## A comparison of ionisation energy, mean nearest-neighbour distance, electron affinity and band gap for films with (001) faces

The 7 films with (001) faces in the table below are compared by their ionisation energy, mean nearest-neighbour distance, electron affinity and band gap, which were computed with VASP at the HSE06 level.

| crystal | crystal structure | film | ionisation energy (eV) | mean nearest-neighbour distance (Å) | electron affinity (eV) | band gap (eV) |
|---|---|---|---|---|---|---|
| SiN2(001) | Pa-3 | 8.9 Å | 6.66 | 1.586 | 1.85 | 4.81 |
| TlCl(001) | rock salt | 12.7 Å | 6.09 | 2.996 | 2.17 | 3.92 |
| AgPbAsS3(001) | P2_1/c | 7.2 Å | 5.58 | 2.400 | 3.36 | 2.22 |
| LiInSi2O6(001) | C2/c | 7.6 Å | 7.08 | 1.680 | 3.80 | 3.28 |
| Ta2ZnO6(001) | P4_2/mnm | 18.3 Å | 8.18 | 1.925 | 4.13 | 4.05 |
| RhSbS(001) | P2_13 | 9.0 Å | 5.19 | 2.385 | 4.55 | 0.64 |
| Ta2O5(001) | C2/c | 8.0 Å | 9.49 | 1.837 | 4.97 | 4.52 |

- Crystals with a larger band gap tend to have a higher ionisation energy as well, although this is a general tendency and not a strict rule.
- An example that breaks the trend is SiN2(001), whose band gap of 4.81 eV is larger than the 4.05 eV of Ta2ZnO6(001), but whose ionisation energy of 6.66 eV is lower than the 8.18 eV of Ta2ZnO6(001).
- The band gap ranges from 0.64 eV for RhSbS(001), which has the smallest band gap, up to 4.81 eV for SiN2(001), which has the largest band gap.